Table of density of states near the Fermi level, density and volume per atom for crystals that contain arsenic

The table lists density of states near the Fermi level, density and volume per atom for 11 crystals that contain arsenic, calculated with PBEsol in GPAW.

```
crystal            DOS within 0.2 eV of the Fermi level (states/eV per atom)  density (g/cm³)  volume per atom (Å³)
In2AsP (P4/mmm)                                                        0.572             6.51                21.395
Mn2AsP (Pmc2_1)                                                        0.518             7.08                12.659
La2AlAs3 (P-6m2)                                                       0.508             5.76                25.439
MnRhAs (P-62m)                                                         0.477             9.04                14.260
AsTe3H (R-3)                                                           0.463             6.75                22.576
NaSn2As2 (R-3m)                                                        0.316             5.37                25.369
CdSiAs2 (R3m)                                                          0.294             4.93                24.472
LiAs (P4/mmm)                                                          0.249             4.28                15.865
AlIn2AsN2 (I-4m2)                                                      0.119             5.94                16.751
Zn4As2S (P3m1)                                                         0.099             4.64                22.646
Cd4As2S (P3m1)                                                         0.093             5.28                28.380
```

- In most pairs, the crystal with the higher density of states near the Fermi level also has the higher density.
- Compare In2AsP with MnRhAs. With 0.572 states/eV per atom, In2AsP has a higher density of states near the Fermi level than MnRhAs (0.477 states/eV per atom), and still its density of 6.51 g/cm³ is lower than that of MnRhAs, which is 9.04 g/cm³.
- Likewise, LiAs has a higher density of states near the Fermi level than Cd4As2S (0.249 states/eV per atom and 0.093 states/eV per atom), but the density of LiAs is lower, at 4.28 g/cm³ for LiAs against 5.28 g/cm³ for Cd4As2S.
- In2AsP tops the table in density of states near the Fermi level with 0.572 states/eV per atom, while Cd4As2S comes last with 0.093 states/eV per atom.